**Films that contain aluminium and their surface energy and ionisation energy**

This page gathers surface energy and ionisation energy for 9 films that contain aluminium. None of these numbers are measured. They come from PBE+D3(BJ) calculations run in CP2K 2026.2.

```
crystal	crystal structure	film	surface energy (J/m²)	ionisation energy (eV)
AlGaInSb3(11-20)	P3m1	6.6 Å	0.63	4.60
GaAlSb2(11-20)	R3m	8.8 Å	0.70	4.61
AlAs(110)	zinc blende	8.1 Å	0.97	5.22
AlGa2In3As3P3(10-10)	P31m	6.2 Å	0.66	5.25
Al2GaAs2P(010)	Imm2	12.0 Å	1.01	5.34
Al2AsP(11-20)	R3m	9.9 Å	1.06	5.40
Al2GaB3P3N3(10-10)	P31m	4.8 Å	1.78	5.59
Al2GaN3(010)	Imm2	18.7 Å	2.71	5.66
AlInO3(001)	C2/m	11.7 Å	1.68	6.55
```

The surface energy ranges from 0.63 J/m² for AlGaInSb3(11-20) up to 2.71 J/m² for Al2GaN3(010). If you compare pairs of crystals, the one with the higher ionisation energy mostly also has the higher surface energy. An example that breaks the pattern: AlGa2In3As3P3(10-10) (ionisation energy 5.25 eV, surface energy 0.66 J/m²) and GaAlSb2(11-20) (ionisation energy 4.61 eV, surface energy 0.70 J/m²). Although the ionisation energy of AlGa2In3As3P3(10-10) is higher, its surface energy is lower. Al2GaB3P3N3(10-10) and Al2GaN3(010) have nearly the same ionisation energy (5.59 eV and 5.66 eV), but their surface energy differs clearly: 1.78 J/m² against 2.71 J/m².